## Table of formation energy, mean nearest-neighbour distance and density for crystals of three elements

Below are 14 crystals of three elements with their formation energy, mean nearest-neighbour distance and density. The values come from calculations with PET-OMAD-S, run in UPET.

\begin{tabular}{lrrr}
\hline
crystal & formation energy (eV/atom) & mean nearest-neighbour distance (Å) & density (g/cm³) \\
\hline
ZnCu6Ge (P-6m2) & -0.0655 & 2.5550 & 9.0 \\
Pb4Te3Se (C2/m) & -0.4076 & 3.1301 & 8.3 \\
YIn2N3 (Immm) & -0.5265 & 2.3252 & 7.6 \\
HfZnSb2 (R3m) & 0.1588 & 2.6880 & 6.6 \\
ZrMoP2 (P-6m2) & -1.0404 & 2.4996 & 6.5 \\
In3SbAs2 (P3m1) & -0.1371 & 2.6662 & 5.6 \\
Sc3InN4 (Pm-3m) & -1.4760 & 2.2591 & 5.5 \\
HfSi4C5 (P3m1) & -0.1306 & 1.9132 & 5.1 \\
Cd2AsP3 (C2) & -0.0821 & 2.3487 & 4.8 \\
Ga4AsP3 (I-42m) & -0.3775 & 2.3651 & 4.5 \\
Zr3Si5C8 (P-4) & -0.0189 & 1.9555 & 4.3 \\
YAlSi (Cmcm) & -0.6826 & 2.7199 & 4.2 \\
CaSiAs2 (I-42d) & -0.5573 & 2.4871 & 3.8 \\
SrAs2C (R-3m) & 0.2787 & 2.1213 & 3.1 \\
\hline
\end{tabular}

There is no clear link between the mean nearest-neighbour distance and the formation energy here. HfZnSb2 and YAlSi have nearly the same mean nearest-neighbour distance, 2.6880 Å and 2.7199 Å. Their formation energy differs clearly: 0.1588 eV/atom against -0.6826 eV/atom.